## Calculated band gap and effective electron mass of crystals that contain oxygen

Calculations with PBE in Quantum ESPRESSO supply the band gap and effective electron mass of 9 crystals that contain oxygen, and these values make up the table below. It is well known that PBE tends to give band gaps smaller than those measured.

```
crystal     structure  band gap (eV)  electron mass (mₑ)
MgZn4CdO6        P3m1           0.39               0.158
TaInGe2O6      P4/mmm           0.78               0.281
Li2MgSb2O7     I4/mmm           0.92               0.345
InCu2BiO4        P2/m           1.32               0.561
NaLaSn2O6       I-42m           1.71               0.302
RbLi3O2         P-3m1           1.88               0.517
Hf2SiGeO8        Cmm2           2.64               0.535
Li3AsO4          Pnma           4.25               0.623
CsLuS2O8         C2/m           5.64               0.556
```

- The band gap is largest for CsLuS2O8, which reaches 5.64 eV, and smallest for MgZn4CdO6, which has 0.39 eV.
- In most cases, the crystals whose effective electron mass is larger are also those whose band gap is larger.
- The tendency does not hold in every case. Compare InCu2BiO4 and RbLi3O2: the former has the larger effective electron mass (0.561 mₑ against 0.517 mₑ), but its band gap is smaller (1.32 eV against 1.88 eV).
- With effective electron masses of 0.561 mₑ and 0.556 mₑ, InCu2BiO4 and CsLuS2O8 are almost alike in this respect, yet the band gap is 1.32 eV for the one and 5.64 eV for the other.